Calculated refractive index and minimum direct gap of crystals of space group Cmcm

Calculations with r2SCAN in the unnamed plane-wave code supplied the refractive index and minimum direct gap of the 13 crystals of space group Cmcm shown in the table.

| crystal | long-wavelength refractive index | minimum direct gap (eV) |
|---|---|---|
| NaBF4 | 1.325 | 9.4 |
| RbBF4 | 1.299 | 8.5 |
| MgSiO3 | 1.784 | 6.0 |
| AgBF4 | 1.448 | 3.8 |
| C | 2.339 | 3.8 |
| MgGeO3 | 1.910 | 3.7 |
| SrO2 | 1.632 | 3.4 |
| BaMgSO | 2.025 | 3.1 |
| Ba2SrO3 | 2.009 | 3.1 |
| BaZnSO | 2.180 | 3.0 |
| BaCaSO | 2.053 | 2.6 |
| TlPbI3 | 2.425 | 2.5 |
| BaCdSO | 2.230 | 2.2 |

Among the crystals listed, TlPbI3 has the highest refractive index, at 2.425, and RbBF4 the lowest refractive index, at 1.299. A higher refractive index tends to go with a smaller minimum direct gap, although not in every case.

One departure from the trend concerns C and BaMgSO. The refractive index is 2.339 for C and 2.025 for BaMgSO, while the minimum direct gap is 3.8 eV and 3.1 eV respectively, so the minimum direct gap of C is larger. A mean refractive index of 1.357 applies to the 3 crystals that contain fluorine, while the rest average 2.059.